**Films with (110) faces that contain nickel and their net spin moment per atom and density of states near the Fermi level**

The table lists the net spin moment per atom and density of states near the Fermi level of 10 films with (110) faces that contain nickel. All values were calculated with LDA in FLEUR. These calculations start from structures relaxed with PBEsol.

```
crystal        crystal structure                    film  net moment per atom (μB)  DOS within 0.2 eV of the Fermi level (states/eV per atom)
Fe3Ni2(110)                    –  8 Å, Fe at the surface                       1.8                                                        1.2
Fe2Ni2Ru(110)                  –  8 Å, Ru at the surface                       1.3                                                        1.3
Ni2CuPt(110)                   –  8 Å, Cu at the surface                       0.4                                                        1.6
CoNiCu2(110)                Pmmm                   8.1 Å                       0.5                                                        1.2
FeNiPt2(110)                Pmmm                   8.6 Å                       1.0                                                        1.2
Co5Ni2(110)                    –  9 Å, Ni at the surface                       1.4                                                        1.3
Fe2CoNi(110)              P4/mmm                   8.1 Å                       1.9                                                        0.9
Ni4AuPt(110)                   –  8 Å, Au at the surface                       0.5                                                        1.7
FeNi(110)                 P4/mmm                   3.5 Å                       1.8                                                        1.0
NiPt(110)                      –  8 Å, Pt at the surface                       0.4                                                        1.8
```

Compare the density of states near the Fermi level with the net spin moment per atom. Where the density of states near the Fermi level is higher, the net spin moment per atom tends to be smaller. Compare Fe2Ni2Ru(110) with CoNiCu2(110). Fe2Ni2Ru(110) has a density of states near the Fermi level of 1.3 states/eV per atom, CoNiCu2(110) one of 1.2 states/eV per atom. Still, Fe2Ni2Ru(110) has a larger net spin moment per atom, with 1.3 μB against 0.5 μB. Group the crystals by whether they contain iron. There are 5 that do, with a mean net spin moment per atom of 1.6 μB. The others have a mean net spin moment per atom of 0.6 μB.